### Table of ionisation energy, electron affinity and band gap for a set of films with (010) faces

Listed below are the ionisation energy, electron affinity and band gap of 11 films with (010) faces. All values are calculated, with PBE+rVV10L as the method and VASP as the program. The structures used here were relaxed beforehand with PBEsol.

| crystal | crystal structure | film | ionisation energy (eV) | electron affinity (eV) | band gap (eV) |
|---|---|---|---|---|---|
| Sc5Al5In10Sb4N16(010) | – | 8 Å, Sb at the surface | 5.333 | 4.42 | 0.909 |
| AlGa2As3(010) | Imm2 | 12.1 Å | 5.099 | 4.24 | 0.860 |
| AlGaInAs3(010) | Imm2 | 8.2 Å | 5.021 | 4.06 | 0.963 |
| Ge2Sb2Te5(010) | Cm | 6.0 Å | 4.318 | 3.81 | 0.509 |
| ZrHfO4(010) | Pc | 5.0 Å | 7.226 | 3.80 | 3.427 |
| SnPb5Se6(010) | C2/m | 12.9 Å | 4.339 | 3.80 | 0.542 |
| ScAlIn2N4(010) | – | 8 Å, N at the surface | 4.899 | 3.73 | 1.167 |
| YIn2N3(010) | Immm | 4.8 Å | 4.080 | 3.59 | 0.488 |
| RbYCdAs2(010) | Cmc2_1 | 15.0 Å | 3.509 | 3.23 | 0.279 |
| Ca2SnO4(010) | Pbam | 9.7 Å | 5.193 | 2.51 | 2.685 |
| PbF2(010) | Pnma | 7.7 Å | 6.581 | 2.23 | 4.346 |

- Of the crystals in the table, ZrHfO4(010) has the highest ionisation energy, at 7.226 eV, and RbYCdAs2(010) the lowest, at 3.509 eV.
- On the whole, band gap and ionisation energy move in the same direction across the table, although individual crystals depart from this.
- This does not hold for ScAlIn2N4(010) and Sc5Al5In10Sb4N16(010). The band gap is 1.167 eV for ScAlIn2N4(010) and 0.909 eV for Sc5Al5In10Sb4N16(010), while the ionisation energy is 4.899 eV and 5.333 eV, so the ionisation energy of ScAlIn2N4(010) is lower.